We look at the mean nearest-neighbour distance and surface energy of 18 films that contain chromium. The numbers are calculated, not measured. The method is PET-OMat-S, and the program is UPET 0.3.1.

| crystal | crystal structure | film | mean nearest-neighbour distance (Å) | surface energy (J/m²) |
|---|---|---|---|---|
| CrB(001) | Cmcm | 5.8 Å | 1.932 | 3.88 |
| CrCo2(100) | I4/mmm | 9.8 Å | 2.393 | 2.80 |
| CrMo(010) | Cmmm | 6.4 Å | 2.534 | 2.75 |
| Cr2Al(100) | I4/mmm | 5.8 Å | 2.401 | 2.61 |
| CrP(100) | Pnma | 10.6 Å | 2.322 | 2.48 |
| CrAl(101) | P4/nmm | 10.6 Å | 2.472 | 2.30 |
| VCrO4(110) | Cmcm | 9.3 Å | 1.770 | 1.64 |
| Nb2Cr2CN(110) | P4mm | 6.4 Å | 2.023 | 1.62 |
| NbCr2MoN2(110) | P4mm | 8.5 Å | 2.008 | 1.57 |
| CrB2(10-11) | P6/mmm | 5.8 Å | 1.845 | 1.51 |
| YCrO3(001) | Pnma | 5.2 Å | 2.008 | 1.50 |
| CrO2(100) | P4_2/mnm | 8.8 Å | 1.874 | 1.21 |
| HfTiCrN3(110) | I4mm | 8.6 Å | 2.053 | 0.96 |
| BaCr2As2(101) | I4/mmm | 7.8 Å | 2.627 | 0.87 |
| CrSb(10-10) | NiAs type | 3.5 Å | 2.687 | 0.86 |
| Sr2CrO4(001) | I4/mmm | 6.4 Å | 2.128 | 0.53 |
| CrCuSe2(11-20) | R3m | 7.4 Å | 2.390 | 0.45 |
| CrSn2(0001) | P6_222 | 9.9 Å | 2.880 | 0.35 |

The largest mean nearest-neighbour distance in the table is that of CrSn2(0001). The smallest is that of VCrO4(110). The surface energy does not follow the mean nearest-neighbour distance in any clear way. Neither rises nor falls with the other. The mean nearest-neighbour distance of Cr2Al(100) is 2.401 Å, and that of CrCuSe2(11-20) is 2.390 Å. These are close. The surface energy is not: 2.61 J/m² for Cr2Al(100), 0.45 J/m² for CrCuSe2(11-20).